## Table of maximum atomic spin moment and density of states near the Fermi level for crystals of space group P-6m2

For 7 crystals of space group P-6m2, maximum atomic spin moment and density of states near the Fermi level were computed using LDA in SIESTA 5.4.2, and the results are collected below. Before these calculations, all structures had been relaxed using PBEsol.

| crystal | max. spin moment of an atom (μB) | DOS within 0.2 eV of the Fermi level (states/eV per atom) |
|---|---|---|
| Mn3Fe3GeSn | 1.774 | 0.883 |
| Co2Ni2SiGe | 0.000 | 0.727 |
| FeCo2Ni | 2.008 | 1.341 |
| Co2Pd2SiGe | 0.260 | 0.750 |
| Mn3Fe3Si2 | 1.276 | 1.193 |
| Co2Pt2SiGe | 0.364 | 0.732 |
| Ti2Ta3N5 | 0.000 | 0.525 |

At 1.341 states/eV per atom, the density of states near the Fermi level of FeCo2Ni is the highest in the set, while Ti2Ta3N5 sits at the bottom with 0.525 states/eV per atom. In general, density of states near the Fermi level and maximum atomic spin moment go up together here, with a few departures. Co2Pd2SiGe and Co2Pt2SiGe go against this: Co2Pd2SiGe has the higher density of states near the Fermi level (0.750 states/eV per atom against 0.732 states/eV per atom), yet its maximum atomic spin moment is smaller, 0.260 μB against 0.364 μB. Down one group of the periodic table the density of states near the Fermi level changes direction along the way: Co2Ni2SiGe 0.727 states/eV per atom, Co2Pd2SiGe 0.750 states/eV per atom, Co2Pt2SiGe 0.732 states/eV per atom.